For 8 films with (11-20) faces, the table gives electron affinity and band gap as calculated with PBEsol in Quantum ESPRESSO. These calculations use structures previously relaxed with PBE.

| crystal | crystal structure | film | electron affinity (eV) | band gap (eV) |
|---|---|---|---|---|
| AlBN2(11-20) | – | 9 Å, N at the surface | 2.7 | 2.4 |
| Al2AsP(11-20) | R3m | 6.0 Å | 5.2 | 0.3 |
| GaInAsP(11-20) | P3m1 | 8.3 Å | 4.0 | 1.3 |
| Sr4BrN2F(11-20) | – | 8 Å, Br at the surface | 2.1 | 0.8 |
| Sr2SO(11-20) | R-3m | 7.9 Å | 2.0 | 2.2 |
| AlAs(11-20) | wurtzite | 6.1 Å | 4.5 | 1.0 |
| CdHgS2(11-20) | R3m | 8.4 Å | 4.8 | 1.1 |
| LaYO3(11-20) | P3m1 | 7.6 Å | 1.4 | 2.9 |

At 5.2 eV, the electron affinity of Al2AsP(11-20) is the largest in the table. At 1.4 eV, that of LaYO3(11-20) is the smallest. As a rule, where the electron affinity is larger, the band gap is smaller. Against this tendency, GaInAsP(11-20) has a larger electron affinity than Sr4BrN2F(11-20) (4.0 eV against 2.1 eV) and yet a larger band gap (1.3 eV against 0.8 eV).